# Calculated ionisation energy, mean nearest-neighbour distance and band gap of sheets that contain indium

This table covers 6 sheets that contain indium. For each crystal it gives the ionisation energy, mean nearest-neighbour distance and band gap. The values come from calculations with PBE+D3(BJ), run in VASP.

| crystal | form | ionisation energy (eV) | mean nearest-neighbour distance (Å) | band gap (eV) |
|---|---|---|---|---|
| InSe | turned 180°, Se over In | 5.7 | 2.6619 | 1.062 |
| In2S3 | single layer | 6.9 | 2.5840 | 1.088 |
| InAgI4 | single layer | 5.6 | 2.9372 | 0.762 |
| GaIn5Te3Se3 | single layer | 5.6 | 2.6536 | 1.502 |
| InTe | turned 180°, Te over a hollow | 5.0 | 2.8260 | 0.878 |
| InS | parallel, S over S | 6.2 | 2.5336 | 1.549 |

Among these crystals, the band gap is largest for InS (1.549 eV). It is smallest for InAgI4 (0.762 eV). Where the band gap is larger, the mean nearest-neighbour distance is usually smaller. GaIn5Te3Se3 and In2S3 form an exception. GaIn5Te3Se3 has the larger band gap of the two, with 1.502 eV against 1.088 eV. Its mean nearest-neighbour distance, however, is larger, with 2.6536 Å against 2.5840 Å.